### Formation energy and volume per atom for a set of crystals of space group P222_1

Below are calculated formation energy and volume per atom for 17 crystals of space group P222_1. The calculations used MACE-MPA-0 and ran in MACE 0.3.16. The mean atomic mass is bookkeeping. It follows from the formula of each crystal.

| crystal | mean atomic mass (u) | formation energy (eV/atom) | volume per atom (Å³) |
|---|---|---|---|
| AlInAg2Te4 | 108 | -0.354 | 33.369 |
| GaInSbAs | 95 | -0.187 | 29.827 |
| GaInSbP | 84 | -0.183 | 28.038 |
| MgZnCd2Se4 | 79 | -0.806 | 27.678 |
| AuPdSn4Bi4 | 161 | -0.118 | 27.619 |
| GeSnS4 | 53 | -0.322 | 27.300 |
| ScInAu2S4 | 85 | -0.632 | 25.462 |
| ScInAg2S4 | 63 | -0.774 | 25.042 |
| VCrS4 | 39 | -0.497 | 24.048 |
| MgZnCd2S4 | 55 | -0.877 | 23.788 |
| Li2ScInS4 | 38 | -1.276 | 23.503 |
| Sc2CuAgS4 | 49 | -1.117 | 22.960 |
| ScInCu2S4 | 52 | -0.815 | 21.675 |
| AlGaSbN | 58 | -0.257 | 18.457 |
| HfSi2GeO8 | 36 | -2.642 | 10.630 |
| BPC2 | 16 | 0.252 | 8.315 |
| BC2N | 12 | -0.200 | 5.976 |

Crystals with a larger volume per atom mostly have a higher mean atomic mass as well. The rule is not strict, though. Not every crystal fits. VCrS4 has a larger volume per atom than AlGaSbN, 24.048 Å³ against 18.457 Å³. Yet its mean atomic mass is lower, 39 u against 58 u.